We calculate the density, mean nearest-neighbour distance and formation energy of 11 crystals that contain platinum with MS-B86bl, using VASP 6.6.1, and collect the results in the table below. We take the mean atomic mass directly from the formula, not from the calculations.

| crystal | density (g/cm³) | mean nearest-neighbour distance (Å) | mean atomic mass (u) | formation energy (eV/atom) |
|---|---|---|---|---|
| PtSi4 (Ccce) | 6.76 | 2.44 | 61.5 | −0.1660 |
| Ti2PtSi2 (P4/mbm) | 7.82 | 2.45 | 69.4 | −0.9097 |
| Pd3PtSi8 (Pm-3m) | 6.40 | 2.50 | 61.6 | −0.2357 |
| Al3Pt (P6_3/mmc) | 7.18 | 2.52 | 69.0 | −0.5513 |
| TaAlCoPt (P4mm) | 13.96 | 2.54 | 115.5 | −0.6673 |
| Co3Pt (Cu3Au type) | 12.64 | 2.58 | 93.0 | −0.1366 |
| Fe3Pt (Cu3Au type) | 11.68 | 2.63 | 90.7 | −0.1350 |
| PtRu3 (Cu3Au type) | 15.01 | 2.69 | 124.6 | 0.0309 |
| GdMg2Pt9 (R-3m) | 15.66 | 2.72 | 163.5 | −0.6574 |
| Al3Pt (Cu3Au type) | 7.63 | 2.77 | 69.0 | −0.5139 |
| PtSn4 (Ccce) | 9.38 | 2.79 | 134.0 | −0.3302 |

In most cases a larger mean nearest-neighbour distance comes with a higher mean atomic mass. Al3Pt (Cu3Au type) departs from this tendency. Its mean nearest-neighbour distance is larger than that of TaAlCoPt (2.77 Å against 2.54 Å), but its mean atomic mass is lower (69.0 u against 115.5 u). The mean nearest-neighbour distance is largest for PtSn4, at 2.79 Å, and smallest for PtSi4, at 2.44 Å.